In this experiment 9 crystals of space group Fm-3m were calculated with PBEsol in Quantum ESPRESSO, and their mean nearest-neighbour distance and band gap are set out below. The mean atomic mass is not a calculated result. It follows directly from the chemical formula.

```
crystal	mean nearest-neighbour distance (Å)	mean atomic mass (u)	band gap (eV)
Sr2CrFeSe6	2.6193	75.69	0.000
Cs2LiBiCl6	2.7987	69.44	3.523
MgAg6Cl8	2.6234	63.67	0.986
Ba2NiMoO6	2.1200	52.53	0.659
BaSrNb2O6	2.1927	50.68	0.000
Cr6Cu2CN	2.0299	46.51	0.000
K3SbCl6	2.9096	45.18	3.268
Sr2NiMoO6	2.0871	42.59	0.558
Ca2NiMoO6	2.0665	33.08	0.479
```

Down the group the band gap rises at each step: Ca2NiMoO6 0.479 eV, Sr2NiMoO6 0.558 eV, Ba2NiMoO6 0.659 eV. On the whole, the band gap is larger where the mean nearest-neighbour distance is larger. The tendency fails for Sr2CrFeSe6 relative to Sr2NiMoO6: the mean nearest-neighbour distance is larger for Sr2CrFeSe6 (2.6193 Å, as against 2.0871 Å), whereas the band gap is smaller (0.000 eV, as against 0.558 eV). A further exception is BaSrNb2O6: its mean nearest-neighbour distance of 2.1927 Å is larger than the 2.0665 Å of Ca2NiMoO6, yet its band gap of 0.000 eV is smaller than the 0.479 eV of Ca2NiMoO6. For the 3 crystals that contain chlorine, the mean band gap comes to 2.592 eV. The remaining crystals average 0.283 eV.